# Calculated formation energies for crystals of space group Pmm2 that contain selenium

The table lists formation energies for 6 crystals of space group Pmm2 that contain selenium, calculated with rVV10 in VASP. The mean atomic mass is derived from the formula rather than computed.

```
crystal,mean atomic mass (u),formation energy (eV/atom)
Cd4Te2SeS,101.98,-0.361
PtMo3Se8,92.89,-0.363
CdSn5Se6,98.32,-0.467
NbWSe3S,90.95,-0.718
Nb2WMoSe6S2,83.63,-0.750
NbMoSe3S,76.30,-0.777
```

The formation energy and the mean atomic mass largely follow each other: a higher formation energy usually comes with a higher mean atomic mass. One exception is PtMo3Se8 compared with CdSn5Se6: its formation energy is higher (-0.363 eV/atom against -0.467 eV/atom), but its mean atomic mass is lower (92.89 u against 98.32 u). Separating the 3 crystals that contain niobium gives a mean formation energy of -0.748 eV/atom for them and -0.397 eV/atom for the rest.